The table lists density, Young's modulus, volume per atom and bulk modulus for 16 crystals of space group Pmm2. All values were calculated with PET-OMat-S in UPET.

```
crystal       density (g/cm³)  Young's modulus (GPa)  volume per atom (Å³)  bulk modulus (GPa)
AgIrWMo                15.418                    264                 15.61              243.95
Fe2CoPt2Ru3            13.581                    297                 13.21              148.79
AlGaIn2SbAs3            4.984                     72                 28.02               50.91
Cd2Hg2Te2SeS            6.356                     36                 32.40               39.30
Si5Ge6Sn                4.167                    114                 23.07               66.49
TaNb3P4                 7.506                    299                 16.14              189.96
Na4Fe4As3P              4.498                     69                 17.57               41.68
NbPtIrMo5              12.547                    204                 15.88              243.74
Na4Cr4As3P              3.969                     69                 19.38               42.24
AlNi2Sb                 7.429                     84                 14.87              118.27
NiPdPtRu3              13.240                    310                 13.87              243.98
TiNi3Ir3W              15.265                    322                 13.39              255.14
In4Sb2PN                5.590                     52                 27.77               51.92
Al6AsP5                 2.545                    115                 21.30               79.90
Fe2Ni3PdPt2            12.526                    210                 13.00              114.25
Cu3SbTe4                5.982                     26                 28.55               47.74
```

Compare bulk modulus and Young's modulus. In most cases, the crystal with the higher bulk modulus also has the higher Young's modulus. The tendency does not hold for AgIrWMo and TaNb3P4. The bulk modulus is 243.95 GPa for AgIrWMo and 189.96 GPa for TaNb3P4. The Young's modulus is 264 GPa for AgIrWMo and 299 GPa for TaNb3P4, so lower for AgIrWMo.

NbPtIrMo5 versus Fe2CoPt2Ru3 is likewise an exception. Bulk modulus: 243.74 GPa for NbPtIrMo5, 148.79 GPa for Fe2CoPt2Ru3. So NbPtIrMo5 has the higher bulk modulus. Young's modulus: 204 GPa for NbPtIrMo5, 297 GPa for Fe2CoPt2Ru3. So its Young's modulus is lower. The Young's modulus ranges from 26 GPa for Cu3SbTe4 to 322 GPa for TiNi3Ir3W. Group the crystals. 4 of them contain antimony, with a mean Young's modulus of 58 GPa. The others give a mean of 192 GPa.